### The mean nearest-neighbour distance and elastic constant C12 of crystals that contain nickel

Using UPET at the PET-OMat-S level, we have calculated the mean nearest-neighbour distance and elastic constant C12 of 12 crystals that contain nickel, and the table below sets them side by side.

```
crystal,structure,mean nearest-neighbour distance (Å),C12 (GPa)
FeNiAu2,P4/mmm,2.7114,111.3
NiWMo,P3m1,2.6637,350.2
NiAs2,fluorite,2.5478,89.0
Fe2NiPt,I4/mmm,2.5434,61.7
Ni2PdPt,R3m,2.5305,154.5
Ti4NiP,P4/mcc,2.5290,138.1
Ni8W,I4/mmm,2.5078,96.4
Al4NiPd,P4/mmm,2.4911,24.3
Mn2Fe2Ni,I4mm,2.4337,100.9
CoNiW4,R-3m,2.4008,246.9
FeNi2SbO6,R3,2.0046,130.3
GaNiO3,R-3,1.9513,160.9
```

Of the crystals in the table, NiWMo has the highest elastic constant C12, 350.2 GPa, and Al4NiPd the lowest, 24.3 GPa. Within this set of crystals, the elastic constant C12 and the mean nearest-neighbour distance vary without any clear connection between them. Among the crystals, 3 contain tungsten. Their elastic constant C12 averages 231.2 GPa, and that of the others averages 107.9 GPa.